Table of surface energy and mean nearest-neighbour distance: films with (110) faces

Each row gives the calculated surface energy and mean nearest-neighbour distance of one of 12 films with (110) faces (MACE-MPA-0, MACE 0.3.16).

```
crystal       crystal structure    film  surface energy (J/m²)  mean nearest-neighbour distance (Å)
TiTa(110)             CsCl type   9.3 Å                    1.7                                2.764
Al2Cu(110)         antifluorite  10.2 Å                    1.1                                2.491
Fe3Si(110)                Fm-3m   7.9 Å                    2.2                                2.412
Nb2CrFe(110)             P4/mmm   4.3 Å                    2.0                                2.528
BeCo(110)             CsCl type  10.9 Å                    2.7                                2.227
WSiGe(110)                 I4mm   9.3 Å                    1.5                                2.581
FeNi(110)                  P4mm   7.1 Å                    2.5                                2.448
FeCo(110)             CsCl type   9.9 Å                    2.4                                2.433
TiO2(110)              I4_1/amd  12.0 Å                    1.1                                1.891
MgAu(110)             CsCl type   9.2 Å                    0.7                                2.831
TlCuSe2(110)              I-42d   6.2 Å                    0.3                                2.444
TiRuO4(110)              I4_1md   4.6 Å                    0.9                                1.858
```

In this table, mean nearest-neighbour distance and surface energy show no clear relation. Similar in mean nearest-neighbour distance, at 2.412 Å and 2.444 Å, Fe3Si(110) and TlCuSe2(110) differ clearly in surface energy, at 2.2 J/m² and 0.3 J/m². The mean nearest-neighbour distance ranges from 1.858 Å for TiRuO4(110) to 2.831 Å for MgAu(110).